### Calculated shear modulus, elastic constant C44 and formation energy for crystals that contain platinum

We look at 12 crystals that contain platinum. Their shear modulus, elastic constant C44 and formation energy were calculated with MACE-MPA-0. The code was MACE.

```
crystal,shear modulus (GPa),C44 (GPa),formation energy (eV/atom)
MgZnPt6O8 (Pm-3),42.68,38,-0.76
Al4NiPt (I422),52.51,42,-0.62
TiAl3Pt2 (P-3m1),36.94,47,-0.58
ThPt2 (cubic Laves),39.98,52,-1.00
Mg2AgPt (P4/mmm),33.07,53,-0.57
Al3Pt4Ir (P3m1),60.78,62,-0.65
TiPdPt2 (P4mm),59.39,77,-0.50
AlInPt6 (P4/mmm),64.98,87,-0.54
PtRhW6 (P4/mmm),70.90,92,0.05
Fe2NiPt (I4/mmm),78.00,106,-0.16
TaAlPt2 (P4/mmm),83.30,124,-0.81
Co3Pt2Mo5 (P4/mmm),118.62,141,-0.08
```

Co3Pt2Mo5 has the highest elastic constant C44, at 141 GPa. MgZnPt6O8 has the lowest, at 38 GPa. Crystals with a higher shear modulus mostly have a higher elastic constant C44 as well. Compare MgZnPt6O8 with Mg2AgPt. MgZnPt6O8 has the higher shear modulus: 42.68 GPa against 33.07 GPa. Its elastic constant C44 is lower, though: 38 GPa against 53 GPa. The same happens with Al4NiPt and ThPt2. Here Al4NiPt has a higher shear modulus of 52.51 GPa, while ThPt2 has 39.98 GPa. Still, the elastic constant C44 of Al4NiPt is lower: 42 GPa, compared with 52 GPa for ThPt2.